Calculated lattice parameter c and lattice parameter b of crystals of space group P2_1 that contain nitrogen

For 6 crystals of space group P2_1 that contain nitrogen, the lattice parameter c and lattice parameter b listed here were obtained from calculations with PET-MAD-S 1.6, carried out in UPET 0.3.1. The values of mean atomic mass are taken from the formula of each crystal and were not calculated.

```
crystal    c (Å)  mean atomic mass (u)  b (Å)
GeCN2O      4.97                    26  4.417
Pt2PN3      5.09                    77  5.088
Pt2AsN3     5.86                    85  5.074
ZrHfTi2N2   6.28                    66  4.986
Pt2BiN3     6.42                   107  6.001
AlGaIn2N4   6.75                    48  5.338
```

The lattice parameter c generally increases with the lattice parameter b. Where the lattice parameter b is larger, the lattice parameter c is for the most part larger too. Compare Pt2PN3 and ZrHfTi2N2: the lattice parameter b is larger for Pt2PN3 (5.088 Å against 4.986 Å), whereas the lattice parameter c of Pt2PN3 is smaller (5.09 Å against 6.28 Å). This does not follow the tendency. The values of lattice parameter b lie between 4.417 Å, found for GeCN2O, and 6.001 Å, found for Pt2BiN3. The 3 crystals that contain platinum have a mean lattice parameter b of 5.388 Å, while the remaining crystals have a mean of 4.914 Å.